# Calculated work function and maximum atomic spin moment of films that contain iron

Using SIESTA with LDA, the work function and maximum atomic spin moment were calculated for 9 films that contain iron, and the table below gives the values. All calculations start from structures relaxed earlier with PBE.

\begin{tabular}{lrrrr}
\hline
crystal & crystal structure & film & work function (eV) & max. spin moment of an atom (μB) \\
\hline
FeTe(10-10) & NiAs type & 7.1 Å & 4.70 & 2.20 \\
FeSe(11-20) & NiAs type & 5.7 Å & 4.96 & 2.40 \\
Fe3Ni2(0001) & R-3m & 4.1 Å & 4.53 & 2.74 \\
FeCoNi(100) & I4mm & 5.0 Å & 4.44 & 2.89 \\
Fe2CoNi(010) & Cm & 3.8 Å & 4.28 & 2.97 \\
FeCo(100) & – & 8 Å, Fe at the surface & 4.14 & 3.02 \\
FeNiPt(11-20) & P3m1 & 6.7 Å & 4.61 & 3.10 \\
FePd(11-20) & R-3m & 9.5 Å & 4.45 & 3.14 \\
Fe2O3(0001) & R-3c & 8.9 Å & 4.13 & 3.45 \\
\hline
\end{tabular}

A tendency can be seen for the work function to be smaller in crystals whose maximum atomic spin moment is larger. Compared with FeCoNi(100), FeNiPt(11-20) has the larger maximum atomic spin moment (3.10 μB against 2.89 μB). Even so, its work function is larger: 4.61 eV against 4.44 eV. Likewise, FePd(11-20) has a larger maximum atomic spin moment than Fe2CoNi(010) (3.14 μB versus 2.97 μB), while its work function is larger, with 4.45 eV for FePd(11-20) against 4.28 eV for Fe2CoNi(010).